The values of Young's modulus, mean nearest-neighbour distance and bulk modulus in the table come from SevenNet-l3i5 calculations in SevenNet on 11 crystals of space group Amm2 that contain silicon.

```
crystal,Young's modulus (GPa),mean nearest-neighbour distance (Å),bulk modulus (GPa)
HfTiSi4,194,2.541,149
NiPd3Pt2Si3,105,2.416,191
TiCoSi4,89,2.405,137
TaNbSi4,139,2.546,173
TiCo4Mo5Si6,169,2.344,205
HfTi2NbSi8,182,2.529,149
Ni3Pt2RuSi3,154,2.349,230
ZrHf3Si8,179,2.573,129
Mg14SiPb,25,3.090,37
Si3SnC4,283,1.929,190
Ta2NbCo3SiGe2,184,2.455,205
```

Crystals with a larger mean nearest-neighbour distance mostly have a lower bulk modulus. TaNbSi4 and TiCoSi4 run against this tendency: TaNbSi4 has the larger mean nearest-neighbour distance of the two (2.546 Å against 2.405 Å), yet its bulk modulus, 173 GPa, is higher than that of TiCoSi4, 137 GPa.

A similar exception appears for Ta2NbCo3SiGe2 and Si3SnC4: the mean nearest-neighbour distance of Ta2NbCo3SiGe2 is larger than that of Si3SnC4 (2.455 Å against 1.929 Å), but the bulk modulus of Ta2NbCo3SiGe2 is higher (205 GPa against 190 GPa). The mean nearest-neighbour distance ranges from 1.929 Å for Si3SnC4 to 3.090 Å for Mg14SiPb.